## Crystals with the antifluorite structure: calculated elastic constant C44 and lattice parameter a

All entries in the table below, the elastic constant C44 and lattice parameter a of 12 crystals with the antifluorite structure, are results of calculations with MACE-MPA-0 performed in MACE.

| crystal | C44 (GPa) | a (Å) |
|---|---|---|
| Li2Te | 24.5 | 6.515 |
| Co2P | 84.1 | 5.145 |
| Pt2Si | 51.6 | 5.722 |
| Mg2Ge | 31.9 | 6.387 |
| Al2Co | 47.1 | 5.623 |
| Li2Se | 29.6 | 6.050 |
| Li2S | 32.9 | 5.730 |
| Li2O | 45.9 | 4.663 |
| Ti2Pt | 25.2 | 6.111 |
| Mg2Pb | 16.2 | 6.914 |
| Zn2Pt | 15.4 | 5.963 |
| Ga2Pt | 22.0 | 6.008 |

There is a general tendency for the elastic constant C44 to be lower where the lattice parameter a is larger. A counterexample is provided by Mg2Ge and Zn2Pt. With a lattice parameter a of 6.387 Å, Mg2Ge lies above Zn2Pt at 5.963 Å, but its elastic constant C44, at 31.9 GPa, is higher than the 15.4 GPa found for Zn2Pt. Of the crystals in the table, Co2P has the highest elastic constant C44, at 84.1 GPa, and Zn2Pt the lowest, at 15.4 GPa.